**Volume per atom and density of crystals of space group P3m1**

All volume per atom and density values in the following table come from PBE calculations in VASP. The table covers 11 crystals of space group P3m1.

| crystal | volume per atom (Å³) | density (g/cm³) |
|---|---|---|
| Cd5HgTe6 | 36.5 | 5.799 |
| K3NaPb8 | 35.8 | 6.943 |
| Ge2SnTeS2 | 25.0 | 5.043 |
| CaZn2BiAs | 24.7 | 6.104 |
| AlB2Sb3 | 22.0 | 5.211 |
| CuAgSn2 | 21.5 | 7.883 |
| MgZn2HgO4 | 13.6 | 6.391 |
| NbVC | 12.6 | 6.850 |
| ZrHfTi4N6 | 10.4 | 7.259 |
| TaNb3V2N6 | 10.2 | 8.733 |
| FeW3B8 | 8.9 | 10.814 |

In most cases, the crystals whose volume per atom is larger are those whose density is lower. Compare K3NaPb8 with AlB2Sb3: with volume per atom values of 35.8 Å³ and 22.0 Å³, the volume per atom of K3NaPb8 is larger. Its density, however, is higher, at 6.943 g/cm³ against 5.211 g/cm³. Why is K3NaPb8 denser than AlB2Sb3 when its atoms take up more room? Its atoms are heavier on average, 149.82 u against 68.98 u. Density is mean atomic mass over volume per atom, so the heavier atoms more than make up for the extra volume.